**Calculated outward shift of the neighbours and defect formation energy for point defects in crystals that contain germanium**

Listed below are the outward shift of the neighbours and defect formation energy of 8 point defects in crystals that contain germanium. All values were calculated with MACE-MPA-0 using MACE 0.3.16.

```
crystal,crystal structure,defect,mean outward shift of neighbours (Å),defect formation energy (eV)
NiGe2,fluorite,"Ge-on-Ni antisite, cell of 24 atoms",0.15,2.294
Si3Ge3N8,R3,"N vacancy (next to 3 Si), cell of 27 atoms",0.02,4.210
Si11Ge,P3m1,"Si-on-Ge antisite, cell of 48 atoms",-0.03,-0.044
Si2GeN4,Pm,"N vacancy (site 8 of 8), cell of 27 atoms",-0.06,4.733
SiGeO4,Pmn2_1,"Si-on-Ge antisite, cell of 48 atoms",-0.08,-3.026
Hf3GeO8,P-43m,"O vacancy (4-fold site), cell of 23 atoms",-0.27,4.535
HfGeO4,I4_1/a,"O vacancy, cell of 23 atoms",-0.30,4.212
Ge5Sn,P2/m,"Ge vacancy (site 1 of 5), cell of 23 atoms",-0.47,1.189
```

Among the crystals listed, the outward shift of the neighbours is largest for the Ge-on-Ni antisite in NiGe2 at 0.15 Å and smallest for the Ge vacancy in Ge5Sn at −0.47 Å. The defect formation energy and the outward shift of the neighbours do not appear to be related in any clear way here. The N vacancy in Si3Ge3N8 and the O vacancy in HfGeO4 have nearly the same defect formation energy (4.210 eV and 4.212 eV), but their outward shift of the neighbours differs clearly (0.02 Å and −0.30 Å). All defects are taken as neutral. Their energies are given for atoms exchanged with the pure elements.